Films with (001) faces that contain carbon compared by mean nearest-neighbour distance and surface energy

The table lists the mean nearest-neighbour distance and surface energy of 10 films with (001) faces that contain carbon. All values were calculated with PET-OMat-S in UPET.

```
crystal       crystal structure    film  mean nearest-neighbour distance (Å)  surface energy (J/m²)
Ta4NbC4(001)               I4/m   4.4 Å                                2.166                   1.85
Nb5CN4(001)                I4/m   4.4 Å                                2.143                   1.01
Ti3CN2(001)                Immm  18.2 Å                                2.099                   2.47
LaC2(001)                I4/mmm  19.6 Å                                1.724                   0.88
NbC(001)              rock salt  17.9 Å                                2.203                   1.09
Zr2TiC3(001)               Immm  14.6 Å                                2.220                   2.84
HfTa2C3(001)               Cmcm   4.5 Å                                2.168                   1.56
Mo2C(001)                  Pbcn   7.8 Å                                2.078                   2.92
W2C(001)                   Pbcn   7.8 Å                                2.086                   2.98
TaNb2C3(001)             I4/mmm  13.5 Å                                2.187                   1.22
```

Zr2TiC3(001) has the largest mean nearest-neighbour distance in the table, at 2.220 Å. LaC2(001) has the smallest, at 1.724 Å. Knowing the mean nearest-neighbour distance of a crystal in this table says little about its surface energy. NbC(001) and Zr2TiC3(001) match closely in mean nearest-neighbour distance (2.203 Å, 2.220 Å). Their surface energy values of 1.09 J/m² and 2.84 J/m² do not.